Calculated density of states near the Fermi level, density, mean nearest-neighbour distance and Fermi velocity for crystals of two elements

VASP calculations with r2SCAN gave the density of states near the Fermi level, density, mean nearest-neighbour distance and Fermi velocity of the 6 crystals of two elements set out in the table.

| crystal | structure | DOS within 0.2 eV of the Fermi level (states/eV per atom) | density (g/cm³) | mean nearest-neighbour distance (Å) | mean Fermi velocity (×10⁵ m/s) |
|---|---|---|---|---|---|
| RhW | P4/mmm | 0.441 | 16.4 | 2.729 | 7.9 |
| MnPt | R-3m | 0.680 | 13.7 | 2.698 | 5.2 |
| CoAg | NiAs type | 0.480 | 9.6 | 2.690 | 5.8 |
| MnCo2 | CdI2 type | 1.489 | 9.5 | 2.408 | 3.0 |
| PdSe | rock salt | 0.562 | 8.5 | 2.627 | 9.5 |
| InSi | I-4m2 | 0.454 | 5.6 | 2.772 | 10.4 |

Density of states near the Fermi level runs from 0.441 states/eV per atom for RhW up to 1.489 states/eV per atom for MnCo2. There is a general tendency in the table for a higher density of states near the Fermi level to go with a smaller mean nearest-neighbour distance, although it does not hold for every pair. Compare MnPt and CoAg. Although MnPt has the higher density of states near the Fermi level (0.680 states/eV per atom, with 0.480 states/eV per atom for CoAg), its mean nearest-neighbour distance is larger, at 2.698 Å against 2.690 Å.